### Density of states near the Fermi level and Fermi velocity of crystals that contain nickel

Calculations with vdW-DF2, run in SIESTA, provide the density of states near the Fermi level and Fermi velocity of the 9 crystals that contain nickel in the table below. A relaxation with PBE precedes these calculations and supplies the structures. The mean atomic mass in the table follows from the formula rather than from the calculations.

```
crystal      structure  mean atomic mass (u)  DOS within 0.2 eV of the Fermi level (states/eV per atom)  mean Fermi velocity (×10⁵ m/s)
VNiSi     half-Heusler                 45.91                                                       1.32                           1.225
FeNi            P4/mmm                 57.27                                                       0.60                           4.892
ZnNi            P4/mmm                 62.04                                                       0.30                           7.551
Mn2NiAg         P4/mmm                 69.11                                                       0.66                           3.539
Mn2CdNi         P4/mmm                 70.24                                                       0.77                           3.542
TaAl2Ni          I-4m2                 73.40                                                       0.79                           3.203
NiPd             P-3m1                 82.56                                                       1.93                           1.946
Mn2NiAu         P4/mmm                 91.38                                                       0.69                           4.156
InNiAuSn          P3m1                122.30                                                       0.55                           7.109
```

The Fermi velocity ranges from 1.225 ×10⁵ m/s for VNiSi to 7.551 ×10⁵ m/s for ZnNi. When we move to crystals whose Fermi velocity is higher, the density of states near the Fermi level mostly becomes lower. The tendency does not hold for Mn2CdNi and Mn2NiAg. Although Mn2CdNi has a higher Fermi velocity (3.542 ×10⁵ m/s against 3.539 ×10⁵ m/s), its density of states near the Fermi level is higher than that of Mn2NiAg (0.77 states/eV per atom against 0.66 states/eV per atom).